**Crystals that contain aluminium, calculated mean nearest-neighbour distance and effective hole mass**

Calculated values (PBE, VASP 6.6.1) of the mean nearest-neighbour distance and effective hole mass are tabulated for 17 crystals that contain aluminium.

```
crystal           mean nearest-neighbour distance (Å)  hole mass (mₑ)
Al2BN3 (P6_3mc)                                  1.73            0.87
YAl2BN4 (P3m1)                                   1.82            0.69
Al2GaN3 (Pm)                                     1.91            0.61
BaTiAl2O6 (Imm2)                                 1.96            1.21
YAl4N5 (I4/m)                                    1.99            0.45
Sc2AlN3 (R3)                                     2.00            0.55
ScAlGa2N4 (Cmm2)                                 2.07            0.45
YAl3N4 (Cmmm)                                    2.09            0.46
Al2BP3 (Pm)                                      2.16            0.34
Al3GaB2AsP5 (Cm)                                 2.16            0.33
La5AlO9 (R3)                                     2.18            5.66
Y2ScAl3N6 (Pmmm)                                 2.23            0.28
Al4BP5 (Cm)                                      2.23            0.34
Al4AsP3 (Cm)                                     2.39            0.32
Al12Sb2AsP9 (Cm)                                 2.41            0.30
Al8As7P (Cm)                                     2.46            0.24
Al6Sb2As3P (Cm)                                  2.48            0.24
```

Al6Sb2As3P has the largest mean nearest-neighbour distance (2.48 Å) and Al2BN3 the smallest mean nearest-neighbour distance (1.73 Å). A larger effective hole mass tends to go with a smaller mean nearest-neighbour distance, though not in every case. La5AlO9 and YAl4N5 run against this. La5AlO9 has the larger effective hole mass (5.66 mₑ against 0.45 mₑ), but its mean nearest-neighbour distance, 2.18 Å, is larger than the 1.99 Å of YAl4N5.

Whether each of these crystals can actually be made is not established by such calculations, and some are known only on paper.